# Results for crystals that contain selenium: minimum direct gaps

For 7 crystals that contain selenium, the minimum direct gaps were calculated with LDA, using PySCF. The results are given in the table below. All calculations used structures that had been relaxed beforehand with HSE06+D3. The mean atomic mass column follows from the chemical formula and does not depend on the calculations.

```
crystal            minimum direct gap (eV)  mean atomic mass (u)
Se2C (rutile)                         2.37                 56.65
MoSe2 (P6_3/mmc)                      1.50                 84.63
Mo4Se7S (R3m)                         1.33                 80.72
Bi4P2Se3 (P-3m1)                      0.34                126.09
Bi4As2Se3 (P-3m1)                     0.31                135.85
InSe (P6_3/mmc)                       0.24                 96.90
Bi2Te2Se (R-3m)                       0.19                150.43
```

At the upper end of the minimum direct gap values is Se2C, with 2.37 eV. At the lower end is Bi2Te2Se, with 0.19 eV. The mean atomic mass and the minimum direct gap mostly move in opposite directions. A crystal with a higher mean atomic mass usually has a smaller minimum direct gap. One exception: MoSe2 has a higher mean atomic mass than Mo4Se7S (84.63 u against 80.72 u), while the minimum direct gap of MoSe2 is larger (1.50 eV against 1.33 eV). Taking the 3 crystals that contain bismuth as one group, their mean minimum direct gap is 0.28 eV. The remaining crystals have a mean of 1.36 eV.